**Effective electron mass, effective hole mass and band gap across crystals that contain indium**

The numbers below are calculated, not measured. They give effective electron mass, effective hole mass and band gap for 6 crystals that contain indium, from PBEsol runs in GPAW. I didn't calculate the mean atomic mass. It's taken from the formula of each crystal.

```
crystal	structure	electron mass (mₑ)	hole mass (mₑ)	mean atomic mass (u)	band gap (eV)
Y5InN6	C2/m	0.3	0.46	54	0.8
Na5InS4	P2_1/m	0.3	0.64	36	2.0
LiInSe2	I-42d	0.2	0.42	70	1.6
GaInCdS4	Ama2	0.2	0.47	61	1.2
Al2GaInSe6	Pm	0.2	0.73	71	0.8
Al3InSb3As	R3m	0.1	0.16	79	0.5
```

Band gap and mean atomic mass tend to go opposite ways. Where the band gap is larger, the mean atomic mass is usually lower. The trend breaks for LiInSe2 and Y5InN6. Their band gaps are 1.6 eV and 0.8 eV, their mean atomic masses 70 u and 54 u. So LiInSe2 has the larger band gap but a higher mean atomic mass.